# Point defects in crystals that contain gallium: outward shift of the neighbours and maximum shift of a host atom

For 7 point defects in crystals that contain gallium we calculated outward shift of the neighbours and maximum shift of a host atom with CHGNet 0.3.0+D3(BJ), using the chgnet package, and collected the results in the table.

```
crystal     crystal structure                                                defect  mean outward shift of neighbours (Å)  max. shift of a host atom (Å)
Al2Ga4P3N3               P3m1      Ga-on-P antisite (site 2 of 3), cell of 36 atoms                                 0.084                           0.20
Ga5P4N                    R3m             P vacancy (site 3 of 4), cell of 29 atoms                                -0.056                           0.11
GaIn3As4                 Amm2  As vacancy (next to 2 Ga and 2 In), cell of 31 atoms                                -0.186                           0.31
Ga2In2Se3S                R3m            Se vacancy (site 3 of 3), cell of 31 atoms                                -0.223                           0.23
GaIn2As3                 Imm2  As vacancy (next to 1 Ga and 3 In), cell of 29 atoms                                -0.297                           0.40
AlGa4P5                  Imm2            Ga vacancy (site 2 of 2), cell of 29 atoms                                -0.376                           0.44
GaIn3TeSe3               P3m1            In vacancy (site 2 of 3), cell of 31 atoms                                -0.723                           1.59
```

- Crystals with a larger maximum shift of a host atom mostly have a smaller outward shift of the neighbours.
- An exception appears with the Ga-on-P antisite in Al2Ga4P3N3 (maximum shift of a host atom 0.20 Å, outward shift of the neighbours 0.084 Å) and the P vacancy in Ga5P4N (maximum shift of a host atom 0.11 Å, outward shift of the neighbours -0.056 Å): the crystal with the larger maximum shift of a host atom, the Ga-on-P antisite in Al2Ga4P3N3, has the larger outward shift of the neighbours.
- Of all entries, the Ga-on-P antisite in Al2Ga4P3N3 has the largest outward shift of the neighbours (0.084 Å) and the In vacancy in GaIn3TeSe3 the smallest outward shift of the neighbours (-0.723 Å).